### Calculated band gap, ionisation energy and electron affinity of films that contain tellurium

The table below lists the band gap, ionisation energy and electron affinity of 8 films that contain tellurium, all calculated with WC in PySCF. We did not relax the structures with the same method: that step had already been done with PBE.

```
crystal,crystal structure,film,band gap (eV),ionisation energy (eV),electron affinity (eV)
Cd2TeSe(11-20),P3m1,4.5 Å,2.3,5.561,3.27
Hg2TeSe(11-20),P3m1,4.6 Å,1.7,5.348,3.62
PbTe(110),rock salt,4.6 Å,1.1,4.826,3.72
Zn3TeSe2(110),–,"12 Å, Te at the surface",1.3,5.064,3.77
Ge2TeS(010),Cm,4.0 Å,1.0,4.928,3.88
Ge4SnTe4S(010),Cm,4.2 Å,0.9,4.793,3.91
GeSnTeS(010),Cm,6.3 Å,0.5,4.639,4.12
Pb3TeSe2(010),C2/m,20.2 Å,0.3,4.659,4.33
```

Crystals with a larger band gap mostly have a higher ionisation energy as well. PbTe(110) and Ge2TeS(010) go against the tendency. Although the band gap of PbTe(110) is larger (1.1 eV versus 1.0 eV), its ionisation energy is lower than that of Ge2TeS(010) (4.826 eV versus 4.928 eV).

Of the crystals in the table, 4 contain selenium. Their mean ionisation energy is 5.158 eV, while that of the others is 4.796 eV. The ionisation energy ranges from 4.639 eV for GeSnTeS(010) up to 5.561 eV for Cd2TeSe(11-20).